**Results for crystals of space group P31m that contain selenium: effective hole mass and lattice parameter a**

Calculations with r2SCAN in VASP 6.6.1 were made for 7 crystals of space group P31m that contain selenium, and the effective hole mass and lattice parameter a obtained from them are listed below. The mean atomic mass was derived from the formula of each crystal rather than from the calculations.

| crystal | mean atomic mass (u) | hole mass (mₑ) | a (Å) |
|---|---|---|---|
| Zn6Cd6TeSe2S9 | 68.4 | 0.373 | 7.0177 |
| Zn6Cd6Te2SeS9 | 70.4 | 0.345 | 7.0712 |
| Mg3Zn5CdSe9 | 67.9 | 0.356 | 7.1108 |
| Cd12TeSe2S9 | 80.1 | 0.376 | 7.3275 |
| Cd12Te2SeS9 | 82.2 | 0.340 | 7.3689 |
| Zn6Te5Se | 92.4 | 0.282 | 7.3784 |
| Cd6Te5Se | 116.0 | 0.247 | 7.9357 |

The largest lattice parameter a in the table was that of Cd6Te5Se, 7.9357 Å, and the smallest was that of Zn6Cd6TeSe2S9, 7.0177 Å. As a tendency, the lattice parameter a increased along with the mean atomic mass across the table. One exception was Zn6Cd6TeSe2S9: its mean atomic mass was higher than that of Mg3Zn5CdSe9 (68.4 u against 67.9 u), yet its lattice parameter a, 7.0177 Å, was smaller than the 7.1108 Å of Mg3Zn5CdSe9. The 4 crystals that contain zinc had a mean lattice parameter a of 7.1445 Å, the others one of 7.5440 Å.